This table covers 11 films with (11-20) faces. Listed are ionisation energy, surface energy and minimum direct gap, calculated at the r2SCAN level with GPAW.

| crystal | crystal structure | film | ionisation energy (eV) | surface energy (J/m²) | minimum direct gap (eV) |
|---|---|---|---|---|---|
| CaAgAs(11-20) | P6_3/mmc | 11.1 Å | 4.2 | 0.9 | 0.2 |
| GeSnTeSe(11-20) | R3m | 10.5 Å | 4.8 | 0.3 | 0.9 |
| GaIn2Sb2As(11-20) | P3m1 | 8.8 Å | 4.9 | 0.5 | 1.1 |
| In2SbAs(11-20) | P3m1 | 6.7 Å | 5.2 | 0.4 | 1.4 |
| AlInAs2(11-20) | R3m | 6.3 Å | 5.4 | 0.7 | 0.8 |
| MgCd2Te2Se(11-20) | P3m1 | 6.7 Å | 5.7 | 0.3 | 2.2 |
| ZnCdO2(11-20) | R3m | 5.1 Å | 5.7 | 0.9 | 1.3 |
| MgS2(11-20) | R-3m | 3.9 Å | 5.9 | 0.5 | 2.3 |
| ZnHgSe2(11-20) | P3m1 | 4.1 Å | 6.1 | 0.2 | 2.3 |
| MgHg2S3(11-20) | P3m1 | 8.2 Å | 6.1 | 0.4 | 1.7 |
| KClO3(11-20) | R3m | 5.7 Å | 6.9 | 0.2 | 6.2 |

KClO3(11-20) has the largest minimum direct gap, 6.2 eV, and CaAgAs(11-20) the smallest, 0.2 eV. The table shows a tendency for ionisation energy to be higher where minimum direct gap is larger. Compare GaIn2Sb2As(11-20) and AlInAs2(11-20): GaIn2Sb2As(11-20) has the larger minimum direct gap (1.1 eV, 0.8 eV), yet its ionisation energy of 4.9 eV is lower than that of AlInAs2(11-20), 5.4 eV. Averaged over the 4 crystals that contain arsenic, minimum direct gap is 0.9 eV. Over the other crystals it is 2.4 eV.